Here we summarize PBEsol calculations in VASP of the Debye temperature, elastic constant C11, elastic constant C44 and minimum optical phonon frequency for 10 crystals that contain silicon.

<table>
<tr><th>crystal</th><th>elastic Debye temperature (K)</th><th>C11 (GPa)</th><th>C44 (GPa)</th><th>min. optical phonon at Γ (cm⁻¹)</th></tr>
<tr><td>WSi2 (I4/mmm)</td><td>618.66</td><td>443</td><td>211</td><td>262.43</td></tr>
<tr><td>Si3N4 (I-43d)</td><td>1012.27</td><td>374</td><td>211</td><td>273.10</td></tr>
<tr><td>Nb4Si2CN (P-3m1)</td><td>540.57</td><td>306</td><td>190</td><td>110.33</td></tr>
<tr><td>Ni2PtSi4 (R-3m)</td><td>426.98</td><td>255</td><td>87</td><td>74.51</td></tr>
<tr><td>NiRu2Si2Ge (P4/mmm)</td><td>447.61</td><td>370</td><td>75</td><td>101.69</td></tr>
<tr><td>NiIrSi4 (P4/mmm)</td><td>375.77</td><td>266</td><td>75</td><td>129.97</td></tr>
<tr><td>ZnSiP2 (I-42d)</td><td>499.54</td><td>144</td><td>72</td><td>101.57</td></tr>
<tr><td>Si7C (P3m1)</td><td>620.80</td><td>168</td><td>53</td><td>77.80</td></tr>
<tr><td>TiSi3C4 (P3m1)</td><td>774.12</td><td>414</td><td>38</td><td>106.54</td></tr>
<tr><td>CaSi2 (P4_132)</td><td>337.12</td><td>76</td><td>38</td><td>62.15</td></tr>
</table>

On the whole, a higher elastic constant C11 goes with a higher minimum optical phonon frequency, but not in every case. The trend does not hold for Ni2PtSi4 and ZnSiP2. With 255 GPa against 144 GPa, Ni2PtSi4 has the higher elastic constant C11, and still its minimum optical phonon frequency, at 74.51 cm⁻¹, is lower than that of ZnSiP2, at 101.57 cm⁻¹. With almost equal elastic constant C11 (374 GPa for Si3N4, 370 GPa for NiRu2Si2Ge), these two still differ clearly in minimum optical phonon frequency: 273.10 cm⁻¹ against 101.69 cm⁻¹. In this table, Si3N4 has the highest minimum optical phonon frequency, at 273.10 cm⁻¹, and CaSi2 the lowest, at 62.15 cm⁻¹.